### Calculated Drude plasma energy and density of states near the Fermi level of crystals that contain platinum

Each row of the table corresponds to one of 8 crystals that contain platinum and gives its Drude plasma energy and density of states near the Fermi level. The values were calculated with r2SCAN using the unnamed code. The calculations start from crystal structures that had previously been relaxed with PBEsol.

\begin{tabular}{lrrr}
\hline
crystal & structure & Drude plasma energy (eV) & DOS within 0.2 eV of the Fermi level (states/eV per atom) \\
\hline
AlNiPt & I4mm & 5.854 & 0.42 \\
ZnPt & CsCl type & 7.140 & 0.45 \\
YPt5 & P6/mmm & 5.443 & 0.63 \\
NiCu2Pt & F-43m & 5.057 & 0.79 \\
Al2CuPt & P4/mmm & 7.548 & 0.23 \\
TiAlCoPt & P4mm & 4.283 & 0.76 \\
Ti2AlPt & I4/mmm & 5.592 & 1.11 \\
AlPt & CsCl type & 8.248 & 0.31 \\
\hline
\end{tabular}

Across the table, crystals with a higher Drude plasma energy tend to have a lower density of states near the Fermi level, although the trend is not strict. An example that runs the other way is Ti2AlPt, whose Drude plasma energy of 5.592 eV is higher than the 4.283 eV of TiAlCoPt, while its density of states near the Fermi level, 1.11 states/eV per atom, is higher than the 0.76 states/eV per atom found for TiAlCoPt. Among the crystals listed, the highest Drude plasma energy belongs to AlPt (8.248 eV) and the lowest Drude plasma energy to TiAlCoPt (4.283 eV).